We calculated the density of states near the Fermi level and net spin moment per atom of 11 films that contain cobalt with PBEsol. The calculations used FLEUR. The table gives the results. Before these calculations, all structures had been relaxed with PBE.

\begin{tabular}{lrrrr}
\hline
crystal & crystal structure & film & DOS within 0.2 eV of the Fermi level (states/eV per atom) & net moment per atom (μB) \\
\hline
Al3Ga2Co5(110) & – & 10 Å, Ga at the surface & 0.6 & 0.0 \\
Co3Mo(0001) & P6\_3/mmc & 8.2 Å & 1.2 & 0.4 \\
Al3Co5Pt2(110) & – & 10 Å, Pt at the surface & 1.0 & 0.5 \\
Co2Ru3(001) & – & 10 Å, Co at the surface & 1.7 & 0.6 \\
AlCo2Ni(100) & I4/mmm & 7.1 Å & 1.4 & 0.8 \\
Co2NiIr(100) & – & 10 Å, Co at the surface & 1.3 & 1.1 \\
Co5Ag2(0001) & – & 14 Å, Ag at the surface & 0.8 & 1.1 \\
CoRh(11-20) & WC type & 9.3 Å & 1.3 & 1.3 \\
Co2Rh(10-10) & CdI2 type & 11.3 Å & 1.3 & 1.4 \\
Fe2Co3(001) & I4/mmm & 7.1 Å & 0.7 & 2.1 \\
Fe5Co2(001) & – & 10 Å, Co at the surface & 1.0 & 2.3 \\
\hline
\end{tabular}

No clear trend connects the net spin moment per atom with the density of states near the Fermi level in this set.